Crystals of space group Fm-3m that contain fluorine, computed lattice parameter a and Young's modulus

Calculations with MACE-MPA-0 in MACE were carried out for 8 crystals of space group Fm-3m that contain fluorine. The table gives the resulting lattice parameter a and Young's modulus.

| crystal | a (Å) | Young's modulus (GPa) |
|---|---|---|
| Cs2NaMoF6 | 9.082 | 52 |
| Cs2NaCrF6 | 8.907 | 48 |
| K2NaCrF6 | 8.488 | 63 |
| Cs2TlMoF6 | 9.685 | 22 |
| ZrCoF6 | 8.177 | 71 |
| ZrZnF6 | 8.189 | 78 |
| ZrNiF6 | 8.093 | 100 |
| ZrMnF6 | 8.363 | 68 |

Of the crystals in the table, Cs2TlMoF6 has the largest lattice parameter a (9.685 Å) and ZrNiF6 the smallest (8.093 Å). A larger lattice parameter a generally goes together with a lower Young's modulus in this table.

Cs2NaMoF6 and Cs2NaCrF6 run against this tendency. Cs2NaMoF6 has the larger lattice parameter a of the two (9.082 Å against 8.907 Å), yet its Young's modulus is higher (52 GPa against 48 GPa). Of the crystals in the table, 3 contain caesium. Their mean lattice parameter a is 9.225 Å, while that of the other crystals is 8.262 Å.